Each row of the table is one of 18 films with (11-20) faces, and the columns give its minimum direct gap and ionisation energy. The numbers were calculated in the unnamed plane-wave code with PBEsol.

<table>
<tr><th>crystal</th><th>crystal structure</th><th>film</th><th>minimum direct gap (eV)</th><th>ionisation energy (eV)</th></tr>
<tr><td>TiO2(11-20)</td><td>P6_222</td><td>12.4 Å</td><td>3.2</td><td>7.3</td></tr>
<tr><td>Li2BrCl(11-20)</td><td>P3m1</td><td>16.0 Å</td><td>5.2</td><td>7.2</td></tr>
<tr><td>CdSnO3(11-20)</td><td>R3c</td><td>11.1 Å</td><td>0.7</td><td>6.6</td></tr>
<tr><td>Na3I2Br(11-20)</td><td>P-6m2</td><td>4.3 Å</td><td>4.1</td><td>6.6</td></tr>
<tr><td>ZnSe(11-20)</td><td>R3m</td><td>4.0 Å</td><td>2.6</td><td>5.9</td></tr>
<tr><td>MgZn3O4(11-20)</td><td>R3m</td><td>8.1 Å</td><td>1.6</td><td>5.7</td></tr>
<tr><td>GaAlN2(11-20)</td><td>R3m</td><td>7.8 Å</td><td>1.9</td><td>5.7</td></tr>
<tr><td>Zn2Cd3Te3S2(11-20)</td><td>R3m</td><td>4.3 Å</td><td>2.2</td><td>5.6</td></tr>
<tr><td>Ga2In3As2P3(11-20)</td><td>R3m</td><td>8.2 Å</td><td>1.2</td><td>5.1</td></tr>
<tr><td>Ga2In3As3P2(11-20)</td><td>R3m</td><td>6.2 Å</td><td>0.6</td><td>5.1</td></tr>
<tr><td>AlIn4Sb2P3(11-20)</td><td>R3m</td><td>6.4 Å</td><td>0.5</td><td>5.0</td></tr>
<tr><td>GaInAs2(11-20)</td><td>P3m1</td><td>10.3 Å</td><td>0.9</td><td>5.0</td></tr>
<tr><td>GaCdSbSe(11-20)</td><td>R3m</td><td>15.1 Å</td><td>0.8</td><td>5.0</td></tr>
<tr><td>BaNiO3(11-20)</td><td>P6_3mc</td><td>8.4 Å</td><td>0.6</td><td>4.9</td></tr>
<tr><td>GaInBiAs(11-20)</td><td>R3m</td><td>4.4 Å</td><td>1.3</td><td>4.7</td></tr>
<tr><td>Al2SbP(11-20)</td><td>P3m1</td><td>18.4 Å</td><td>0.8</td><td>4.7</td></tr>
<tr><td>InBP2(11-20)</td><td>R3m</td><td>5.4 Å</td><td>0.4</td><td>4.3</td></tr>
<tr><td>BaAgBi(11-20)</td><td>P6_3/mmc</td><td>9.8 Å</td><td>0.3</td><td>3.5</td></tr>
</table>

Across the table, a higher ionisation energy tends to go with a larger minimum direct gap. Ga2In3As3P2(11-20) and GaInBiAs(11-20) go against this tendency. Ga2In3As3P2(11-20) has the higher ionisation energy of the two (5.1 eV against 4.7 eV), yet its minimum direct gap (0.6 eV) is smaller than that of GaInBiAs(11-20) (1.3 eV). With ionisation energies of 7.3 eV and 7.2 eV, TiO2(11-20) and Li2BrCl(11-20) are nearly alike in this respect. Their minimum direct gaps, however, are 3.2 eV and 5.2 eV.